Change in volume per atom, gap between filled and empty levels and distance to the site's neighbours computed for point defects in crystals that contain oxygen

Listed below are 10 point defects in crystals that contain oxygen together with their change in volume per atom, gap between filled and empty levels and distance to the site's neighbours. All values were obtained from r2SCAN calculations performed in the unnamed plane-wave code.

| crystal | crystal structure | defect | change in volume (%) | gap between filled and empty levels (eV) | mean distance to neighbours (Å) |
|---|---|---|---|---|---|
| PbTiO3 | P4mm | 8.33% V | 0.2 | 1.230 | 1.90 |
| RbLuSO | R3m | I-doped, cell of 28 atoms | 2.6 | 0.000 | 3.01 |
| K2NbSbO6 | Pmm2 | Sr-doped, cell of 40 atoms | 2.1 | 0.000 | 2.78 |
| Cu2O | Pn-3m | 6.25% Be | -2.4 | 0.000 | 1.52 |
| GaInO3 | P6_3/mmc | 25% Pb | 3.2 | 0.000 | 2.31 |
| Bi2O3 | P31c | As-doped, cell of 40 atoms | -0.5 | 2.051 | 1.81 |
| Ta2O5 | C2/c | 25% Ir | -1.6 | 0.068 | 1.96 |
| TiZnO3 | R-3 | Cd-doped, cell of 40 atoms | 1.9 | 3.495 | 2.25 |
| Mg3ZnO4 | P2/m | Cu-doped, cell of 32 atoms | -0.1 | 0.726 | 2.13 |
| HfO2 | P2_1/c | Mo-doped, cell of 24 atoms | -0.9 | 1.750 | 2.11 |

The change in volume per atom ranges from -2.4 % for Cu2O with 6.25% Be to 3.2 % for GaInO3 with 25% Pb. In general, a larger change in volume per atom is accompanied by a larger distance to the site's neighbours, with some exceptions. One case that departs from this is PbTiO3 with 8.33% V, whose change in volume per atom of 0.2 % exceeds the -0.9 % of Mo-doped HfO2, while its distance to the site's neighbours of 1.90 Å is smaller than the 2.11 Å of Mo-doped HfO2.